For 6 crystals of space group Pn-3m, the table gives the lattice parameter a and density. These values come from calculations with PBEsol+D3, carried out in SIESTA 5.4.2. The mean atomic mass in the table is taken from the formula rather than from the calculations.

```
crystal,mean atomic mass (u),a (Å),density (g/cm³)
Au2S,142,5.2024,10.05
Cu2Se,69,5.1213,5.09
Na2O,21,4.9744,1.67
Ag2O,77,4.7166,7.33
Au2O,137,4.6936,13.17
Cu2O,48,4.2071,6.38
```

The highest density in the table belongs to Au2O, at 13.17 g/cm³, and the lowest to Na2O, at 1.67 g/cm³. As a rule, though not a strict one, the crystals with a higher density are also those with a higher mean atomic mass. One exception is Au2O compared with Au2S. Although the density of Au2O is higher, at 13.17 g/cm³ against 10.05 g/cm³, its mean atomic mass of 137 u is lower than the 142 u of Au2S. Density is the mean atomic mass over the volume per atom. The atoms of Au2S are heavier than those of Au2O, but the volume per atom is larger by more, 23.466 Å³ against 17.233 Å³, and so Au2S ends up less dense. Consider the series Cu2O 6.38 g/cm³, Ag2O 7.33 g/cm³, Au2O 13.17 g/cm³. Only one element changes, moving down its group, and each step brings a larger value of the density.